### Point defects in crystals that contain chlorine: defect formation energy and maximum shift of a host atom

Using PBEsol in GPAW 26.7.0, we obtain the defect formation energy and maximum shift of a host atom of 11 point defects in crystals that contain chlorine. The table below lists the results.

```
crystal    crystal structure                                                                    defect  defect formation energy (eV)  max. shift of a host atom (Å)
LiCl               rock salt                                              Li vacancy, cell of 31 atoms                         4.842                          0.067
BaClF                 P4/nmm                                              Cl vacancy, cell of 23 atoms                         4.537                          0.026
Bi2BrClO2                  –                                       Br vacancy, sheet, cell of 23 atoms                         2.992                          0.045
CdCl2                      –                                       Cl vacancy, sheet, cell of 35 atoms                         3.458                          0.178
ZrHfN2Cl2                  –                N vacancy (next to 3 Hf and 1 Zr), sheet, cell of 23 atoms                         3.457                          0.117
K4NaCl5                 I4/m                                          K interstitial, cell of 31 atoms                         1.916                          2.531
Li4BrCl3                C2/m  Br interstitial, +3% biaxial strain in the (001) plane, cell of 33 atoms                         2.301                          1.383
Na5BrCl4                R-3m                                          H interstitial, cell of 31 atoms                         2.344                          0.128
Rb2WCl6                Fm-3m                                         Rb interstitial, cell of 37 atoms                         0.210                          1.988
NaCl               rock salt                                              Na vacancy, cell of 31 atoms                         5.033                          0.085
Cu4I3Cl                P-43m                                              Cl vacancy, cell of 31 atoms                         2.484                          0.836
```

Crystals with a higher defect formation energy tend to have a smaller maximum shift of a host atom, though the relation is not strict. An exception is the Cl vacancy in CdCl2: its defect formation energy of 3.458 eV is higher than that of the Br vacancy in Bi2BrClO2 (2.992 eV), while its maximum shift of a host atom of 0.178 Å is larger than that of the Br vacancy in Bi2BrClO2 (0.045 Å). The same happens for the Na vacancy in NaCl and the Cl vacancy in BaClF. Here the Na vacancy in NaCl has the higher defect formation energy of the two, 5.033 eV against 4.537 eV for the Cl vacancy in BaClF, and yet its maximum shift of a host atom is larger, at 0.085 Å compared with 0.026 Å. A close match in defect formation energy, 2.301 eV for the Br interstitial in Li4BrCl3 and 2.344 eV for the H interstitial in Na5BrCl4, comes here with a clear gap in maximum shift of a host atom, 1.383 Å against 0.128 Å.